Transverse speed of sound and bulk modulus of crystals of two elements

For 6 crystals of two elements, we calculated the transverse speed of sound and bulk modulus with optB86b-vdW as implemented in VASP.

```
crystal     structure  transverse speed of sound (km/s)  bulk modulus (GPa)
Al2Ru    antifluorite                               2.8              130.57
NiCu2        fluorite                               1.0              124.95
CdTe      zinc blende                               1.5               38.63
ScN       zinc blende                               3.6              146.18
ThBi        CsCl type                               1.6               79.60
TaC         rock salt                               3.9              334.96
```

Across the table, the transverse speed of sound spans from 1.0 km/s for NiCu2 up to 3.9 km/s for TaC. In most cases, the crystals with the higher transverse speed of sound also have the higher bulk modulus. A departure from this pattern appears for CdTe and NiCu2. The transverse speed of sound is higher for CdTe (1.5 km/s) than for NiCu2 (1.0 km/s), yet the bulk modulus is lower for CdTe (38.63 GPa) than for NiCu2 (124.95 GPa).